Calculated volume per atom and shear modulus are given for 13 crystals that contain titanium. The calculations used MACE-MPA-0+D3(BJ) and were run in MACE.

| crystal | structure | volume per atom (Å³) | shear modulus (GPa) |
|---|---|---|---|
| Sr2HfTiO6 | P4/mmm | 13.04 | 105.91 |
| SrCaTi2O6 | Fm-3m | 11.78 | 109.88 |
| BaCaTi2O6 | P4mm | 12.41 | 53.26 |
| Mg4TiSnO8 | P2/m | 10.81 | 90.19 |
| ZrHf2TiS8 | C2/m | 21.06 | 26.27 |
| ZrTiCl8 | P2 | 27.09 | 7.64 |
| TiSnPb2O6 | Fm-3m | 13.02 | 33.93 |
| ZrTiNi2Ge2 | P-4m2 | 15.56 | 75.69 |
| BaTi2SnO6 | P4/mmm | 12.50 | 85.48 |
| TiSiO4 | I4_1md | 9.15 | 143.06 |
| TiSi2GeN4O2 | P1 | 13.12 | 47.20 |
| Ti2GeO6 | C2 | 16.58 | 16.33 |
| SrMgTi2O6 | Fm-3m | 11.61 | 98.38 |

Crystals with a larger volume per atom tend to have a lower shear modulus, though not in every case. Sr2HfTiO6 and BaCaTi2O6 do not follow this tendency. Sr2HfTiO6 has the larger volume per atom (13.04 Å³ against 12.41 Å³), but its shear modulus (105.91 GPa) is higher than that of BaCaTi2O6 (53.26 GPa). With almost equal volumes per atom, 13.04 Å³ for Sr2HfTiO6 and 13.12 Å³ for TiSi2GeN4O2, the two crystals differ clearly in shear modulus, at 105.91 GPa and 47.20 GPa. In this table the shear modulus is highest for TiSiO4 and lowest for ZrTiCl8, with values of 143.06 GPa and 7.64 GPa.

It is not shown here that all of these crystals are obtainable. Several may exist only on paper.